### Table of volume per atom and elastic constant C44 for crystals of two elements

Here 10 crystals of two elements are listed with volume per atom and elastic constant C44. These values were calculated in MACE with MACE-MPA-0.

| crystal | structure | volume per atom (Å³) | C44 (GPa) |
|---|---|---|---|
| MnFe2 | P-3m1 | 11.256 | 71.43 |
| HfIr | P4/mmm | 17.436 | 64.91 |
| Co2Te3 | R-3 | 20.948 | 36.20 |
| Al5Co3 | Im-3m | 12.395 | 121.27 |
| LaSb | rock salt | 35.346 | 22.22 |
| Ta2Ag3 | I4/mmm | 17.630 | 58.92 |
| LiCu | CsCl type | 12.893 | 42.37 |
| Nb3In | Pm-3n | 18.915 | 56.82 |
| AcLa7 | Fm-3m | 37.899 | 23.43 |
| NbCu | NiAs type | 16.850 | 27.73 |

The elastic constant C44 ranges from 22.22 GPa for LaSb to 121.27 GPa for Al5Co3. In most pairs of crystals, the one with the higher elastic constant C44 has the smaller volume per atom. The tendency fails for Nb3In and NbCu. The elastic constant C44 is 56.82 GPa for Nb3In and 27.73 GPa for NbCu. The volume per atom is 18.915 Å³ for Nb3In and 16.850 Å³ for NbCu, so that of Nb3In is larger.